Point defects in crystals that contain barium: maximum atomic spin moment and gap between filled and empty levels

Here you will find 8 point defects in crystals that contain barium, each with its maximum atomic spin moment and gap between filled and empty levels. None of these values are measured. They come from r2SCAN+D4 calculations run in the unnamed plane-wave code.

| crystal | crystal structure | defect | max. spin moment of an atom (μB) | gap between filled and empty levels (eV) |
|---|---|---|---|---|
| BaCu3O4 | Cmmm | 8.33% Li | 0.5 | 0.000 |
| Ba2SiO4 | Pnma | Ba vacancy (20-fold site), cell of 27 atoms | 0.5 | 0.042 |
| BaCu2O2 | I4_1/amd | Cd-doped, cell of 30 atoms | 0.1 | 0.098 |
| BaO2 | I4/mmm | far pair of B dopants, cell of 24 atoms | 0.1 | 0.129 |
| BaSi2 | Pnma | 3.12% Cl | 0.1 | 0.532 |
| Ba2BiSbCl2O4 | Amm2 | Cl vacancy (21-fold site), cell of 29 atoms | 0.0 | 0.579 |
| BaAl2Se2S2 | Cccm | P-doped, cell of 28 atoms | 0.4 | 0.706 |
| Ba3CaCl4F4 | I4mm | Cl vacancy (13-fold site), cell of 23 atoms | 0.0 | 0.847 |

The maximum atomic spin moment and the gap between filled and empty levels mostly move in opposite directions: a larger maximum atomic spin moment usually comes with a smaller gap between filled and empty levels. Compare P-doped BaAl2Se2S2 with Cd-doped BaCu2O2. Although P-doped BaAl2Se2S2 has the larger maximum atomic spin moment (0.4 μB, against 0.1 μB), its gap between filled and empty levels of 0.706 eV is larger than the 0.098 eV of Cd-doped BaCu2O2. If you separate the 5 crystals that contain oxygen from the others, their mean gap between filled and empty levels is 0.170 eV, against 0.695 eV for the remainder.